Fermi velocity and density of states near the Fermi level of crystals of space group P4/mmm

Calculated Fermi velocity and density of states near the Fermi level of 8 crystals of space group P4/mmm. Method PBEsol, program Elk 10.4.9. Crystal structures relaxed with r2SCAN before these calculations. Mean atomic mass comes from the formula alone.

\begin{tabular}{lrrr}
\hline
crystal & mean Fermi velocity (×10⁵ m/s) & mean atomic mass (u) & DOS within 0.2 eV of the Fermi level (states/eV per atom) \\
\hline
TaCo2Ru & 3.154 & 100.0 & 1.04 \\
Co2RuMo & 3.225 & 78.7 & 0.86 \\
NbCo2Ru & 3.247 & 78.0 & 1.04 \\
ZrTiCN & 6.121 & 41.3 & 0.33 \\
CdSnS2 & 6.620 & 73.8 & 0.19 \\
SrCuO2 & 6.682 & 45.8 & 0.18 \\
NbMoC2 & 6.754 & 53.2 & 0.47 \\
TaMoC2 & 6.914 & 75.2 & 0.46 \\
\hline
\end{tabular}

- Mean density of states near the Fermi level: 0.98 states/eV per atom for the 3 crystals that contain ruthenium, 0.33 states/eV per atom for the rest.
- Where mean atomic mass is higher, density of states near the Fermi level is mostly higher as well.
- An exception is Co2RuMo: its mean atomic mass is higher than that of NbCo2Ru (78.7 u against 78.0 u), yet its density of states near the Fermi level is lower (0.86 states/eV per atom against 1.04 states/eV per atom).